**Computed minimum optical phonon frequency, volume per atom and maximum zone-centre phonon frequency without LO shift of crystals that contain rubidium**

MACE-MPA-0 calculations in MACE gave the minimum optical phonon frequency, volume per atom and maximum zone-centre phonon frequency without LO shift listed here for 19 crystals that contain rubidium.

```
crystal         structure  min. optical phonon at Γ (cm⁻¹)  volume per atom (Å³)  max. phonon at Γ, no LO shift (cm⁻¹)
Rb2TaNbO6          P4/mmm                          -242.64                13.655                                 766.3
RbCaScN2            P-4m2                           -58.26                23.925                                 498.7
RbScNb2O6           I-42m                          -205.05                12.787                                 633.7
RbK2Mn2F7          I4/mmm                            60.92                17.071                                 381.1
RbMgBO3          P6_3/mmc                            86.40                12.050                                1054.4
Rb4SeS4             P-43m                            30.68                35.840                                 298.7
RbPb2IO6            Fm-3m                          -233.58                17.350                                 719.8
RbYTiO4              I4mm                          -125.69                16.238                                 859.8
RbLiTa2O6             R3m                            67.52                13.179                                 891.4
RbVCuN2             P-4m2                            37.31                16.803                                 480.2
RbBiO2               C2/c                            51.46                23.284                                 519.7
RbIn2MoF6           Fm-3m                          -108.46                20.954                                 504.7
CsRbAgAuCl6         F-43m                          -133.73                27.920                                 240.5
RbYTe2           P6_3/mmc                            24.96                38.184                                 185.0
Rb3K3Bi2            P-6m2                            22.98                49.764                                 109.9
RbPt2S3              R-3m                            33.93                25.314                                 332.2
Rb6IClO2           P4/mmm                            30.47                34.389                                 281.9
Rb2S         antifluorite                            76.18                39.873                                 130.7
RbNaSe       half-Heusler                            95.50                36.780                                 114.2
```

The maximum zone-centre phonon frequency without LO shift and the minimum optical phonon frequency did not follow each other in any clear way here. The highest minimum optical phonon frequency was found for RbNaSe, at 95.50 cm⁻¹. The lowest minimum optical phonon frequency was that of Rb2TaNbO6, at -242.64 cm⁻¹.

Phonon frequencies below zero in this table were imaginary frequencies written with a minus sign. They indicated that the structure, in the form computed, was not stable.